Calculated gap between filled and empty levels and maximum atomic spin moment of point defects in crystals that contain aluminium

This table covers 17 point defects in crystals that contain aluminium. Their gap between filled and empty levels and maximum atomic spin moment were calculated with r2SCAN+rVV10 using the unnamed code. The geometries used here come from an earlier relaxation with r2SCAN.

```
crystal       crystal structure                                               defect  gap between filled and empty levels (eV)  max. spin moment of an atom (μB)
AlGa2In3N6                   Cm                           Cd-doped, cell of 36 atoms                                     0.000                              0.18
BaAl2O4                  P6_322                           Cd-doped, cell of 42 atoms                                     0.000                              0.17
Al5HO8                   P6_3mc                           Ge-doped, cell of 28 atoms                                     0.000                              0.18
Sc2AlInO6                    R3                           Cd-doped, cell of 40 atoms                                     0.000                              0.13
AlN                 zinc blende                          N vacancy, cell of 53 atoms                                     0.000                              0.02
AlGa3As2P2                   Cm                           Pb-doped, cell of 32 atoms                                     0.000                              0.11
YSc3AlN5                     Cm                     N interstitial, cell of 51 atoms                                     0.212                              0.14
ScAl2N3                  P6_3mc  N vacancy (next to 1 Al and 3 Sc), cell of 47 atoms                                     0.257                              0.08
ZnAlInO4                   Imma                           Ni-doped, cell of 28 atoms                                     0.271                              0.84
AlGaIn2As2P2               Fmm2                           Fe-doped, cell of 32 atoms                                     0.303                              3.50
Na7Al3O8                    P-1           Al vacancy (site 1 of 3), cell of 35 atoms                                     0.326                              0.85
AlCd2AgTe4                 Amm2                                               25% Fe                                     0.349                              3.39
Sc3AlGa2N6                   Cm           Ga vacancy (site 1 of 2), cell of 35 atoms                                     0.425                              0.56
AlGaB4N6                     Cm                           Pb-doped, cell of 72 atoms                                     0.574                              0.22
ScAlN2                   Pna2_1                         Al vacancy, cell of 31 atoms                                     0.599                              0.51
CrAl3Cd2S8                 R-3m  S vacancy (next to 3 Al and 1 Cd), cell of 27 atoms                                     0.844                              2.79
ZnAl3GaCdO8                 R3m                     F interstitial, cell of 29 atoms                                     1.455                              0.59
```

Crystals with a larger gap between filled and empty levels tend to have a larger maximum atomic spin moment as well. The Al vacancy in ScAlN2 runs against this tendency: its gap between filled and empty levels of 0.599 eV is larger than that of Fe-doped AlGaIn2As2P2 (0.303 eV), yet its maximum atomic spin moment, 0.51 μB, is smaller than the 3.50 μB of Fe-doped AlGaIn2As2P2. In the comparison of the N vacancy in ScAl2N3 with Cd-doped AlGa2In3N6, too, the tendency does not hold. With 0.257 eV, the N vacancy in ScAl2N3 has the larger gap between filled and empty levels of the two (Cd-doped AlGa2In3N6: 0.000 eV), yet its maximum atomic spin moment of 0.08 μB is smaller than the 0.18 μB found for Cd-doped AlGa2In3N6. The 3 crystals that contain cadmium have a mean gap between filled and empty levels of 0.883 eV. The others average 0.212 eV.